We calculated the electron affinity and minimum direct gap of 7 films that contain arsenic with revPBE, using GPAW, and collected the results in the table below. The crystal structures used here had been relaxed beforehand with PBE.

| crystal | crystal structure | film | electron affinity (eV) | minimum direct gap (eV) |
|---|---|---|---|---|
| AlInAsP(11-20) | R3m | 6.2 Å | 4.632 | 0.561 |
| In2SbAs(11-20) | R3m | 9.1 Å | 3.932 | 0.721 |
| CaZn2As2(10-11) | P-3m1 | 12.9 Å | 3.707 | 0.837 |
| AlGaAsN(11-20) | R3m | 7.1 Å | 3.835 | 0.866 |
| Al4Ga2Sb3As3(100) | – | 8 Å, Sb at the surface | 3.929 | 0.958 |
| GaInSbAs(11-20) | P3m1 | 8.7 Å | 3.820 | 1.004 |
| Ga3As2P(100) | Imm2 | 4.0 Å | 3.358 | 1.972 |

The largest electron affinity in the table belongs to AlInAsP(11-20) (4.632 eV), and the smallest to Ga3As2P(100) (3.358 eV). There is a tendency for a larger electron affinity to come with a smaller minimum direct gap, with some exceptions. For Al4Ga2Sb3As3(100) against CaZn2As2(10-11) it works the other way: the larger electron affinity belongs to Al4Ga2Sb3As3(100) (3.929 eV against 3.707 eV), but the minimum direct gap of Al4Ga2Sb3As3(100) is larger (0.958 eV against 0.837 eV). If we take only the 3 crystals that contain aluminium, the mean electron affinity is 4.132 eV. For the rest it is 3.704 eV.